# Calculated minimum optical phonon frequency, lattice parameter a and lattice thermal conductivity at 300 K for crystals of space group R3m

For 6 crystals of space group R3m, the minimum optical phonon frequency, lattice parameter a and lattice thermal conductivity at 300 K were calculated with PBEsol using GPAW. The results are collected in the following table.

| crystal | min. optical phonon at Γ (cm⁻¹) | a (Å) | lattice thermal conductivity at 300 K (W/(m K)) |
|---|---|---|---|
| GaAlAs2 | 63 | 4.023 | 34.4 |
| AlInP2 | 75 | 4.009 | 36.0 |
| AlBAs2 | 85 | 3.678 | 56.2 |
| AlBP2 | 129 | 3.507 | 60.9 |
| AlBAsN | 151 | 3.252 | 139.5 |
| GeSiC2 | 202 | 3.164 | 184.7 |

Sorting the crystals by lattice thermal conductivity at 300 K gives exactly the reverse of their order by lattice parameter a, with no exceptions. The lattice thermal conductivity at 300 K ranges from 34.4 W/(m K) for GaAlAs2 to 184.7 W/(m K) for GeSiC2.